**Crystals that contain tellurium: mean nearest-neighbour distance, band gap and Debye temperature**

This covers 9 crystals that contain tellurium. For each one the table gives mean nearest-neighbour distance, band gap and Debye temperature, calculated with LDA in GPAW.

| crystal | structure | mean nearest-neighbour distance (Å) | band gap (eV) | elastic Debye temperature (K) |
|---|---|---|---|---|
| GeTe | R3m | 2.814 | 0.3 | 265.9 |
| ZnTe | rock salt | 2.792 | 0.0 | 239.8 |
| Cu3SbTe4 | P-43m | 2.662 | 0.0 | 205.5 |
| PbTe | rock salt | 3.182 | 0.5 | 193.3 |
| LiGa2CuTe4 | I-4 | 2.558 | 0.9 | 211.7 |
| K2TeCl6 | Fm-3m | 2.715 | 2.1 | 207.4 |
| Mg3TeS2 | P3m1 | 2.471 | 1.2 | 266.4 |
| Hg4Te3S | P-43m | 2.646 | 0.0 | 137.1 |
| SnTe | rock salt | 3.108 | 0.0 | 234.3 |

Sorting by Debye temperature doesn't put the band gaps in any clear order. Mg3TeS2 has the highest Debye temperature, at 266.4 K. Hg4Te3S has the lowest, at 137.1 K.